Calculated band gap and effective electron mass for crystals that contain tellurium

Using GPAW with LDA+SOC, the band gap and effective electron mass of 6 crystals that contain tellurium were calculated, and they are listed in the following table. The crystal structures had been relaxed with PBEsol before these calculations. The column for mean atomic mass follows from the formula of each crystal and does not depend on the calculations.

```
crystal           band gap (eV)  electron mass (mₑ)  mean atomic mass (u)
In2Te5 (I4/m)              0.65                0.30                 123.9
Zn3TeSe2 (I-4m2)           0.62                0.07                  80.3
CaZnTeSe (P3m1)            1.04                0.11                  78.0
ZnBeTeSe (P3m1)            0.83                0.19                  70.2
Mg3Te2S (P3m1)             1.18                0.20                  60.0
Mg3TeSe2 (I-4m2)           1.66                0.18                  59.7
```

For these crystals, knowing the band gap says little about the effective electron mass.